### Density of states near the Fermi level, maximum shift of a host atom and defect formation energy of germanium vacancies in crystals that contain germanium

The table below lists the density of states near the Fermi level, maximum shift of a host atom and defect formation energy of 9 germanium vacancies in crystals that contain germanium, all calculated with PBE in GPAW.

```
crystal,crystal structure,defect,DOS within 0.4 eV of the Fermi level (states/eV per atom),max. shift of a host atom (Å),defect formation energy (eV)
MoGe2,Pnma,"Ge vacancy (8-fold site), cell of 23 atoms",0.445,0.23,2.2
Si7Ge2C5,Cm,"Ge vacancy (site 1 of 2), cell of 27 atoms",0.134,0.37,0.6
Si3Ge,R-3,"Ge vacancy, cell of 31 atoms",0.203,1.20,1.7
Si4Ge11C,Pm,"Ge vacancy (site 7 of 11), cell of 31 atoms",0.076,0.76,2.1
Ge7Sn,P-43m,"Ge vacancy (next to 4 Ge), cell of 31 atoms",0.236,0.44,2.2
Ge,R-3,"Ge vacancy (site 1 of 2), cell of 31 atoms",0.249,0.74,1.2
WSiGe,Fmm2,"Ge vacancy (next to 2 Ge, 3 Si and 5 W), cell of 26 atoms",0.353,0.19,1.5
FeGe,P6/mmm,"Ge vacancy (site 1 of 2), cell of 35 atoms",0.761,0.06,2.2
Si4Ge3C,P-43m,"Ge vacancy, cell of 31 atoms",0.250,0.47,1.8
```

- Of the crystals in the table, the Ge vacancy in Si3Ge has the largest maximum shift of a host atom (1.20 Å) and the Ge vacancy in FeGe the smallest maximum shift of a host atom (0.06 Å).
- On the whole, the density of states near the Fermi level goes down as the maximum shift of a host atom goes up: where the maximum shift of a host atom is larger, the density of states near the Fermi level is mostly lower.
- The tendency does not hold for the Ge vacancy in Ge and the Ge vacancy in Si7Ge2C5. Although the Ge vacancy in Ge has a larger maximum shift of a host atom (0.74 Å against 0.37 Å), its density of states near the Fermi level (0.249 states/eV per atom) is higher than that of the Ge vacancy in Si7Ge2C5 (0.134 states/eV per atom).